# Point defects in crystals that contain cobalt and their density of states near the Fermi level and defect formation energy

This table collects calculated density of states near the Fermi level and defect formation energy for 19 point defects in crystals that contain cobalt, obtained with PBE as implemented in CP2K.

```
crystal     crystal structure                                                                          defect  DOS within 0.4 eV of the Fermi level (states/eV per atom)  defect formation energy (eV)
Co3PtSi3Ge                 R3                                             Co-on-Pt antisite, cell of 32 atoms                                                      0.406                          -0.5
CoNi3Si8                Pm-3m                                             Co-on-Ni antisite, cell of 24 atoms                                                      0.195                          -0.4
CoNiGe2                Pmn2_1                                             Ni-on-Co antisite, cell of 32 atoms                                                      0.417                          -0.3
CoAgAs4                P2_1/c                                                    Ag vacancy, cell of 23 atoms                                                      0.387                          -0.3
TaNbCo6                P4/mmm                                             Nb-on-Ta antisite, cell of 32 atoms                                                      1.061                           0.4
CoCuSi4                  R-3m                              Cu-on-Si antisite (10-fold site), cell of 24 atoms                                                      0.339                           0.4
CoAuSi4                  C2/m  Si-on-Au antisite, −0.8% biaxial strain in the (10-10) plane, cell of 24 atoms                                                      0.322                           0.5
Al8CoCuRu2             P4/mmm                                             Cu-on-Al antisite, cell of 24 atoms                                                      0.387                           0.6
CoNiSi2                  P2_1                      Si vacancy (next to 4 Co, 3 Ni and 6 Si), cell of 31 atoms                                                      0.357                           0.6
CoNiSi2As2                R3m                      As vacancy (next to 3 Co, 1 Ni and 6 Si), cell of 23 atoms                                                      0.503                           1.1
Co3NiSi8                 Pmmm                      Si vacancy (next to 3 Co, 1 Ni and 6 Si), cell of 23 atoms                                                      0.351                           2.0
Co3S4                   Fd-3m                                                N interstitial, cell of 29 atoms                                                      0.612                           2.3
YCoIrSi2                I-4m2                                              Y-on-Co antisite, cell of 25 atoms                                                      0.463                           2.6
CoNiSi4                P4/mmm                                                    Co vacancy, cell of 23 atoms                                                      0.242                           2.8
Co2NiSi6                 Immm                                             Si-on-Co antisite, cell of 36 atoms                                                      0.256                           2.9
TiCoSi                  P-62m                            Si vacancy (next to 3 Co and 6 Ti), cell of 26 atoms                                                      0.709                           3.3
ZrCo2Si2                 Fmmm             Si vacancy, −1% biaxial strain in the (110) plane, cell of 24 atoms                                                      0.723                           3.4
CoSi2                  I4/mmm       C interstitial, −1.2% biaxial strain in the (001) plane, cell of 25 atoms                                                      0.225                           3.4
Ti2CoNiSi8               Cmmm                                                    Ti vacancy, cell of 23 atoms                                                      0.410                           4.0
```

Sorting the entries by density of states near the Fermi level gives no recognizable pattern in the defect formation energy. The Ni-on-Co antisite in CoNiGe2 and the Ti vacancy in Ti2CoNiSi8 have nearly the same density of states near the Fermi level (0.417 states/eV per atom and 0.410 states/eV per atom) but clearly different values of defect formation energy (-0.3 eV and 4.0 eV).

Defect energies refer to neutral defects, with atoms exchanged with the pure elements.